This table gives Fermi velocity, basal-plane product of resistivity and mean free path and volume per atom for 11 crystals that contain hafnium. They were computed in the unnamed code at the PBEsol level.

```
crystal,structure,mean Fermi velocity (×10⁵ m/s),basal-plane product of resistivity and mean free path (×10⁻¹⁶ Ω m²),volume per atom (Å³)
HfTiSi2,P4/mmm,3.3,37.1,17.4
Hf2C,R-3m,3.9,12.5,15.9
HfNbGe2,P4/mmm,4.0,14.1,18.4
Hf2PC,R3m,4.1,19.2,18.9
Hf2Pd,I4/mmm,4.9,12.1,18.8
HfS,NiAs type,5.1,19.3,16.5
Hf2CN,R3m,5.3,15.7,14.9
HfTiN2,R-3m,6.7,6.8,10.4
HfTaCN,R3m,7.8,7.6,11.2
ScHfN2,R-3m,8.7,10.3,11.3
Hf2CN,P4/mmm,9.0,11.4,11.8
```

At 9.0 ×10⁵ m/s, the Fermi velocity of Hf2CN (P4/mmm) is the highest in the table. The lowest is that of HfTiSi2, at 3.3 ×10⁵ m/s. The Fermi velocity and the volume per atom tend to move in opposite directions: a higher Fermi velocity usually goes with a smaller volume per atom.

Hf2PC departs from this pattern relative to HfTiSi2. Its Fermi velocity is higher, 4.1 ×10⁵ m/s against 3.3 ×10⁵ m/s, while its volume per atom is larger, 18.9 Å³ against 17.4 Å³. The 5 crystals that contain nitrogen have a mean Fermi velocity of 7.5 ×10⁵ m/s, the others one of 4.2 ×10⁵ m/s.